### Computed change in volume per atom and distance to the site's neighbours for point defects in crystals that contain sulfur

The table lists the change in volume per atom and distance to the site's neighbours of 10 point defects in crystals that contain sulfur, calculated with PBEsol in VASP 6.6.1.

| crystal | crystal structure | defect | change in volume (%) | mean distance to neighbours (Å) |
|---|---|---|---|---|
| Sn2SeS3 | Imm2 | Fe-doped, cell of 24 atoms | −3.06 | 2.343 |
| CaSO4 | Cmcm | 16.7% Y | 0.57 | 2.447 |
| Li2NbAgS4 | P-42m | 6.25% Br | 1.08 | 2.782 |
| Zn2TeS | P3m1 | Bi-doped, cell of 32 atoms | 0.14 | 2.611 |
| Al2CuS2O2 | Imma | Cl-doped, cell of 28 atoms | −0.04 | 2.509 |
| KCrAs2S7 | C2 | Br-doped, cell of 33 atoms | 1.75 | 2.752 |
| Ag3SbS3 | R3c | Si-doped, cell of 28 atoms | −3.02 | 2.232 |
| PdSeS | P2_1/c | 12.5% Ir | −7.30 | 2.400 |
| CuSbS2 | Pnma | As-doped, cell of 32 atoms | 2.32 | 2.566 |
| Mg2CdSe2S | Cmc2_1 | 25% As | −0.01 | 2.608 |

Among these crystals, the change in volume per atom is largest for As-doped CuSbS2 (2.32 %) and smallest for PdSeS with 12.5% Ir (−7.30 %). Most crystals with a larger distance to the site's neighbours also show a larger change in volume per atom. Li2NbAgS4 with 6.25% Br and As-doped CuSbS2 are one exception to this tendency: Li2NbAgS4 with 6.25% Br has the larger distance to the site's neighbours (2.782 Å against 2.566 Å), yet its change in volume per atom is smaller (1.08 % against 2.32 %). For the 3 crystals that contain selenium, the mean change in volume per atom is −3.46 %, against 0.40 % for the rest.